Crystals that contain arsenic and their band gap and volume per atom

Below are the band gap and volume per atom of 11 crystals that contain arsenic. All values come from MS2 calculations run in VASP. Whether each of these crystals can actually be made is not shown by such calculations. Some of them exist only on paper.

| crystal | structure | band gap (eV) | volume per atom (Å³) |
|---|---|---|---|
| Ca2AsBr | P3m1 | 2.19 | 31.93 |
| ScAs | zinc blende | 1.80 | 28.56 |
| Al2GaSb2As | P3m1 | 0.83 | 26.82 |
| AlGaBiAs | I2_12_12_1 | 0.27 | 26.76 |
| AlGaSbAs | P3m1 | 0.69 | 25.59 |
| GaAlAs2 | P-4m2 | 1.45 | 22.71 |
| GaAs | zinc blende | 0.97 | 22.48 |
| AlAs | rock salt | 0.00 | 17.95 |
| GaBAs2 | P-4m2 | 0.69 | 17.77 |
| WAs | I4_1md | 0.00 | 15.86 |
| NiAs | NiAs type | 0.00 | 13.73 |

As a rule, a larger band gap goes along with a larger volume per atom in this table. For GaAs and AlGaBiAs, things go the other way: GaAs leads in band gap with 0.97 eV against 0.27 eV, but its volume per atom is smaller, at 22.48 Å³ compared with 26.76 Å³.